## Crystals of space group P-3m1: elastic constant C44 and electronic permittivity

The table below lists the elastic constant C44 and electronic permittivity of 16 crystals of space group P-3m1, calculated with PBEsol in VASP 6.6.1.

```
crystal     C44 (GPa)  electronic relative permittivity
Ba3ZrSn2O9         99                              4.68
LuScO3             98                              4.80
SrCa2Te3           32                              6.67
CsRbCl2            10                              2.47
ScAlCu2O4          26                              5.90
Mg4ZnCdO6          76                              3.96
AlGa2InO6          99                              4.13
K2PdC2              6                              5.67
SrCa2S3            47                              5.11
Rb2AgI3            11                              3.88
Ba2MgS3            34                              5.57
La2S3              41                              7.31
Y2S3               44                              7.47
Ca2MgTe3           31                              7.42
SrCa2Se3           40                              5.71
Cs2LiGaH6          11                              4.01
```

CsRbCl2 shows the lowest electronic permittivity (2.47), and Y2S3 the highest (7.47). The electronic permittivity and the elastic constant C44 vary largely independently of each other in these data.

Although the electronic permittivity is almost identical for Mg4ZnCdO6 (3.96) and Cs2LiGaH6 (4.01), the elastic constant C44 differs markedly: 76 GPa against 11 GPa. The 4 crystals that contain sulfur have a mean electronic permittivity of 6.37, against 4.94 for the others. The electronic permittivity rises at every step of the series SrCa2S3 5.11, SrCa2Se3 5.71, SrCa2Te3 6.67, in which one element descends its group.